## Minimum direct gaps for crystals that contain caesium

Calculated values (HSE06, Quantum ESPRESSO) of the minimum direct gaps are tabulated for 20 crystals that contain caesium. The calculations used structures previously relaxed with r2SCAN. The mean atomic mass is not a calculated result. It follows from the formula.

<table>
<tr><th>crystal</th><th>minimum direct gap (eV)</th><th>mean atomic mass (u)</th></tr>
<tr><td>CsI (rock salt)</td><td>4.977</td><td>129.9</td></tr>
<tr><td>CsF (rock salt)</td><td>7.515</td><td>76.0</td></tr>
<tr><td>CsMgI3 (P6_3/mmc)</td><td>4.122</td><td>107.6</td></tr>
<tr><td>CsCdP (P4/nmm)</td><td>0.997</td><td>92.1</td></tr>
<tr><td>CsCl (rock salt)</td><td>6.131</td><td>84.2</td></tr>
<tr><td>CsRb2ScF6 (I4/m)</td><td>8.284</td><td>46.3</td></tr>
<tr><td>CsCN (Amm2)</td><td>6.773</td><td>53.0</td></tr>
<tr><td>Cs3LaBr6 (Fm-3m)</td><td>5.101</td><td>101.7</td></tr>
<tr><td>CsMgCl3 (P6_3/mmc)</td><td>6.690</td><td>52.7</td></tr>
<tr><td>CsClO3 (R3m)</td><td>7.094</td><td>43.3</td></tr>
<tr><td>CsMgF3 (cubic perovskite)</td><td>8.976</td><td>42.8</td></tr>
<tr><td>CsCaBr3 (cubic perovskite)</td><td>5.754</td><td>82.5</td></tr>
<tr><td>CsH (CsCl type)</td><td>3.639</td><td>67.0</td></tr>
<tr><td>CsCaF3 (cubic perovskite)</td><td>9.108</td><td>46.0</td></tr>
<tr><td>CsBr (rock salt)</td><td>5.370</td><td>106.4</td></tr>
<tr><td>CsRbNaYCl6 (F-43m)</td><td>6.515</td><td>54.3</td></tr>
<tr><td>CsAu (CsCl type)</td><td>1.930</td><td>164.9</td></tr>
<tr><td>CsKNaYCl6 (F-43m)</td><td>6.357</td><td>49.7</td></tr>
<tr><td>CsAgCl2 (Cmcm)</td><td>4.057</td><td>77.9</td></tr>
<tr><td>Cs3YBr6 (Fm-3m)</td><td>5.142</td><td>96.7</td></tr>
</table>

CsCaF3 has the largest minimum direct gap (9.108 eV) and CsCdP the smallest minimum direct gap (0.997 eV). A larger minimum direct gap tends to go with a lower mean atomic mass, though not in every case. Against the tendency, the mean atomic mass of CsBr is higher than that of CsH (106.4 u against 67.0 u), although CsBr has the larger minimum direct gap (5.370 eV against 3.639 eV). The tendency is also not followed by CsI when compared with CsCdP. Although a larger minimum direct gap is recorded for CsI (4.977 eV, against 0.997 eV for CsCdP), its mean atomic mass of 129.9 u is higher than that of CsCdP, which is 92.1 u. The minimum direct gap falls step by step along CsF 7.515 eV, CsCl 6.131 eV, CsBr 5.370 eV, CsI 4.977 eV, where only one element changes, down its group. Whether each of these crystals can actually be made is not established by such calculations, and some are known only on paper.